Densities of states near the Fermi level: crystals of two elements

This table holds calculated densities of states near the Fermi level for 10 crystals of two elements. The method is LDA, and the program is GPAW 26.7.0. Before these calculations, the structures had been relaxed with PBEsol. The mean atomic mass is read off the formula. It is not an output of the calculations.

| crystal | structure | DOS within 0.2 eV of the Fermi level (states/eV per atom) | mean atomic mass (u) |
|---|---|---|---|
| SiC | Cm | 0.1 | 20.05 |
| BeCu2 | cubic Laves | 0.3 | 45.37 |
| Al3Rh | P4/mmm | 0.4 | 45.96 |
| Mg3Cd | P6_3/mmc | 0.3 | 46.33 |
| NbSi2 | P6_222 | 0.4 | 49.69 |
| NbN | WC type | 0.1 | 53.46 |
| YCo5 | P6/mmm | 1.7 | 63.93 |
| Ni3Pd | Imm2 | 2.0 | 70.62 |
| Fe7W | Im-3m | 0.7 | 71.84 |
| ScTe | NiAs type | 0.8 | 86.28 |

Ni3Pd and Fe7W have nearly the same mean atomic mass, 70.62 u and 71.84 u, but clearly different densities of states near the Fermi level: 2.0 states/eV per atom against 0.7 states/eV per atom. Crystals with a higher mean atomic mass mostly have a higher density of states near the Fermi level too. NbN and Al3Rh go against this. NbN has the higher mean atomic mass, 53.46 u to 45.96 u, while its density of states near the Fermi level of 0.1 states/eV per atom is lower than the 0.4 states/eV per atom of Al3Rh.